# Films with (001) faces and their electron affinity, mean nearest-neighbour distance, surface energy and band gap

This table lists electron affinity, mean nearest-neighbour distance, surface energy and band gap for 13 films with (001) faces, all calculated with r2SCAN in VASP.

```
crystal      crystal structure    film  electron affinity (eV)  mean nearest-neighbour distance (Å)  surface energy (J/m²)  band gap (eV)
CsI3(001)                 Pnma  10.5 Å                    4.00                                 3.15                   0.09          2.169
CdCl2(001)                Pnnm   3.9 Å                    4.20                                 2.53                   0.17          4.025
CaI2(001)                 Pnnm   9.1 Å                    2.15                                 3.04                   0.27          4.367
CaCl2(001)                Pnnm  10.3 Å                    1.34                                 2.67                   0.47          5.731
MgS(001)             rock salt  10.4 Å                    2.24                                 2.55                   0.49          3.579
TiO2(001)               P2_1/c  10.0 Å                    4.83                                 1.84                   0.96          3.190
SiO2(001)                 C2/c   3.4 Å                    3.13                                 1.67                   0.99          5.639
MgO(001)             rock salt   4.2 Å                    1.48                                 2.10                   1.10          4.011
NbInO4(001)               P2/c   7.7 Å                    3.79                                 1.93                   1.43          3.076
SiGeO4(001)               P2_1  14.1 Å                    4.89                                 1.64                   1.74          3.489
TaNO(001)               P2_1/c   7.7 Å                    4.86                                 1.94                   1.80          2.253
HfO2(001)                 Pbca   5.0 Å                    3.90                                 2.00                   1.82          3.757
BeO(001)              P4_2/mnm   5.4 Å                    1.29                                 1.55                   1.93          6.089
```

Of all the crystals listed, BeO(001) comes out with the largest band gap, 6.089 eV, while CsI3(001) has the smallest, 2.169 eV. Crystals with a larger band gap mostly have a smaller electron affinity. It doesn't hold for SiGeO4(001) compared with CsI3(001). Its band gap is larger (3.489 eV against 2.169 eV), yet its electron affinity, at 4.89 eV, is larger than that of CsI3(001), at 4.00 eV. With band gap at 5.731 eV and 5.639 eV, CaCl2(001) and SiO2(001) are practically twins there, but not in electron affinity, where they have 1.34 eV and 3.13 eV.